This table covers 8 point defects in crystals that contain chlorine. For each, it gives the maximum atomic spin moment, distance to the site's neighbours and change in volume per atom, calculated with PBEsol in VASP.

| crystal | crystal structure | defect | max. spin moment of an atom (μB) | mean distance to neighbours (Å) | change in volume (%) |
|---|---|---|---|---|---|
| CoH4Cl2O2 | C2/m | Fe-doped, cell of 36 atoms | 3.6 | 2.012 | 0.18 |
| Ba2CuClO2 | R-3m | Cd-doped, cell of 24 atoms | 0.2 | 2.121 | 1.82 |
| AlCuCl4 | P-42c | Si-doped, cell of 24 atoms | 0.2 | 2.210 | 2.91 |
| Li6CoCl8 | Fm-3m | Mg-doped, cell of 30 atoms | 2.2 | 2.482 | 0.38 |
| K2MoCl6 | Fm-3m | In-doped, cell of 36 atoms | 1.3 | 2.507 | 2.73 |
| Mg4AsBr3Cl2 | P-62m | Te-doped, cell of 30 atoms | 0.3 | 2.812 | 1.18 |
| CaClF | P4/nmm | Cs-doped, cell of 24 atoms | 0.2 | 2.812 | 8.30 |
| CaCl2 | Pnnm | Te-doped, cell of 24 atoms | 0.4 | 3.046 | 0.56 |

The maximum atomic spin moment largely runs against the change in volume per atom. Crystals with a larger change in volume per atom mostly show a smaller maximum atomic spin moment. Compare In-doped K2MoCl6 with Te-doped Mg4AsBr3Cl2. The change in volume per atom of In-doped K2MoCl6 is larger, at 2.73 % against 1.18 %. But its maximum atomic spin moment is larger, at 1.3 μB against 0.3 μB. The change in volume per atom ranges from 0.18 % for Fe-doped CoH4Cl2O2 to 8.30 % for Cs-doped CaClF.